**Crystals of space group P4/mmm: minimum direct gaps**

For 18 crystals of space group P4/mmm, the minimum direct gaps were calculated with PBE in SIESTA and collected in the table below. Relaxed structures were taken from prior PBEsol calculations. No calculation was needed for the mean atomic mass, which followed from the formula.

```json
[
  {"crystal": "K2TaSbO6", "minimum direct gap (eV)": 1.220, "mean atomic mass (u)": 48},
  {"crystal": "SrZr2PbO6", "minimum direct gap (eV)": 3.140, "mean atomic mass (u)": 57},
  {"crystal": "Ba2ZrTiO6", "minimum direct gap (eV)": 2.360, "mean atomic mass (u)": 51},
  {"crystal": "Sr2ScNbO6", "minimum direct gap (eV)": 0.907, "mean atomic mass (u)": 41},
  {"crystal": "Ca3BN3", "minimum direct gap (eV)": 0.636, "mean atomic mass (u)": 25},
  {"crystal": "ScInN2", "minimum direct gap (eV)": 0.905, "mean atomic mass (u)": 47},
  {"crystal": "BaCaZr2O6", "minimum direct gap (eV)": 3.511, "mean atomic mass (u)": 46},
  {"crystal": "ZrTiGe2O6", "minimum direct gap (eV)": 1.485, "mean atomic mass (u)": 38},
  {"crystal": "NaLaZr2O6", "minimum direct gap (eV)": 3.281, "mean atomic mass (u)": 44},
  {"crystal": "ZrHfPb2O6", "minimum direct gap (eV)": 2.419, "mean atomic mass (u)": 78},
  {"crystal": "Sr2HfPbO6", "minimum direct gap (eV)": 1.169, "mean atomic mass (u)": 66},
  {"crystal": "CaSc2ZrO6", "minimum direct gap (eV)": 1.423, "mean atomic mass (u)": 32},
  {"crystal": "BaSn3Pb2O9", "minimum direct gap (eV)": 1.402, "mean atomic mass (u)": 70},
  {"crystal": "Sr2TaAlO6", "minimum direct gap (eV)": 1.714, "mean atomic mass (u)": 48},
  {"crystal": "RbLaHf2O6", "minimum direct gap (eV)": 3.582, "mean atomic mass (u)": 68},
  {"crystal": "Sc2ZrPbO6", "minimum direct gap (eV)": 1.169, "mean atomic mass (u)": 48},
  {"crystal": "Ca2ZrHfO6", "minimum direct gap (eV)": 3.732, "mean atomic mass (u)": 45},
  {"crystal": "Sr2HfSnO6", "minimum direct gap (eV)": 2.969, "mean atomic mass (u)": 57}
]
```

Knowing the mean atomic mass of a crystal here gave no clear indication of its minimum direct gap. The 4 crystals that contain scandium had a mean minimum direct gap of 1.101 eV, the others one of 2.330 eV.